# Table: volume per atom and band gap of crystals of space group R3m that contain phosphorus

For 18 crystals of space group R3m that contain phosphorus, the volume per atom and band gap were calculated with r2SCAN+D4 using the unnamed code, and the results are collected in the table below. The mean atomic mass needs no calculation, since it follows from the formula alone.

| crystal | volume per atom (Å³) | band gap (eV) | mean atomic mass (u) |
|---|---|---|---|
| AgBiPI | 26.84 | 0.319 | 118.7 |
| Ga2In2Sb3P | 29.31 | 0.000 | 95.7 |
| In7As6P | 27.81 | 0.233 | 91.7 |
| In5Sb2P3 | 29.04 | 0.000 | 91.1 |
| In5SbAsP3 | 27.79 | 0.000 | 86.4 |
| In2AsP | 26.82 | 0.529 | 83.9 |
| In5As2P3 | 26.56 | 0.607 | 81.7 |
| AlIn3As2P2 | 25.41 | 0.976 | 72.9 |
| Cd2PCl | 27.52 | 0.000 | 72.8 |
| Ga2In3As2P3 | 24.32 | 0.550 | 72.7 |
| Ga7As6P | 22.10 | 1.182 | 69.2 |
| Ga5SbAsP3 | 22.08 | 0.192 | 63.8 |
| Ga2AsP | 21.21 | 1.530 | 61.3 |
| Ga8As4P3N | 19.96 | 0.000 | 60.3 |
| Al3In2As3P2 | 23.77 | 1.247 | 59.7 |
| Ga5As2P3 | 20.96 | 1.620 | 59.1 |
| AlGa3As2P2 | 21.28 | 1.629 | 56.0 |
| GaAlP2 | 20.21 | 1.872 | 39.7 |

On the whole, the mean atomic mass is lower where the band gap is larger. Compare In5As2P3 with Ga8As4P3N: In5As2P3 has the larger band gap (0.607 eV against 0.000 eV) but the higher mean atomic mass (81.7 u against 60.3 u).